# Elastic constant C33 and bulk modulus of crystals of space group P-6

We calculated the elastic constant C33 and bulk modulus of 7 crystals of space group P-6. The method was PET-MAD-S 1.6, and the program was UPET 0.3.1.

| crystal | C33 (GPa) | bulk modulus (GPa) |
|---|---|---|
| La2Br3Cl3 | 67.8 | 33.32 |
| Ge3Sn3P8 | 100.5 | 37.85 |
| Ge3Sn3P6N2 | 111.0 | 45.82 |
| La2Br3F3 | 112.6 | 57.68 |
| Ge3Sn3P5N3 | 144.8 | 47.04 |
| Ga2Pt6Ge | 197.2 | 178.61 |
| Ta2NbV3N6 | 684.4 | 308.66 |

As a rule, the bulk modulus is higher where the elastic constant C33 is higher. The rule does not always hold. La2Br3F3 and Ge3Sn3P5N3 are a counterexample. With 144.8 GPa against 112.6 GPa, Ge3Sn3P5N3 has the higher elastic constant C33. But its bulk modulus is lower: 47.04 GPa, against 57.68 GPa for La2Br3F3. The bulk modulus is highest for Ta2NbV3N6 (308.66 GPa) and lowest for La2Br3Cl3 (33.32 GPa). Split the table in two. The 3 crystals that contain tin have a mean bulk modulus of 43.57 GPa. The remaining ones average 144.57 GPa.